The table below gives the formation energy, elastic constant C44, elastic constant C11 and shear modulus of 11 crystals of space group I-4m2, all calculated with PET-MAD-S 1.6 in UPET.

```
crystal	formation energy (eV/atom)	C44 (GPa)	C11 (GPa)	shear modulus (GPa)
MgHg4Te3Se2	-0.456	20	63.68	13
Ga2InBi2P	-0.071	30	73.92	22
GaIn2Sb3	-0.222	31	79.66	24
AlIn2Sb3	-0.237	30	80.54	23
AlGa2Sb2N	0.079	35	86.96	24
AlIn2As3	-0.446	40	105.93	30
AlIn2As2P	-0.449	42	111.68	31
AlIn2P3	-0.479	48	123.85	36
Al5As4P	-0.635	54	133.18	41
Ga2InP3	-0.450	55	138.81	43
CaMgHN	-0.738	62	146.44	55
```

The shear modulus ranges from 13 GPa for MgHg4Te3Se2 to 55 GPa for CaMgHN. As a tendency, a higher elastic constant C44 goes with a higher shear modulus. With one element replaced by the next down its group, the shear modulus falls throughout: AlIn2P3 36 GPa, AlIn2As3 30 GPa, AlIn2Sb3 23 GPa.